### Data on crystals of three elements: density and mean nearest-neighbour distance

Calculations with LDA in CP2K 2026.2 provided the density and mean nearest-neighbour distance for the 9 crystals of three elements in the following table. From the formula alone follows the mean atomic mass, so this column is not a calculated result. Slightly too high densities are typical of LDA, since it usually gives volumes slightly smaller than measured.

```
crystal,structure,mean atomic mass (u),density (g/cm³),mean nearest-neighbour distance (Å)
AlB3Sb4,Amm2,68,5.63,2.31
ZrSiO4,P-42_1m,31,5.12,1.82
B3AsN2,Imm2,23,4.72,1.65
In5Sb2As3,C2,104,5.78,2.66
La4Y2O9,C2/m,58,6.53,2.29
InCuI4,P2/m,114,6.05,2.83
ScIn3N4,Pc,56,6.21,2.11
Zr2CuSb3,P-4m2,102,8.02,2.85
Zn2CdO3,P3m1,49,6.30,1.97
```

There is a tendency for the mean nearest-neighbour distance to be larger where the mean atomic mass is higher. Compared with Zr2CuSb3, In5Sb2As3 has the higher mean atomic mass (104 u against 102 u), but its mean nearest-neighbour distance, 2.66 Å, is smaller than the 2.85 Å of Zr2CuSb3. Of all entries, Zr2CuSb3 has the largest mean nearest-neighbour distance (2.85 Å) and B3AsN2 the smallest (1.65 Å).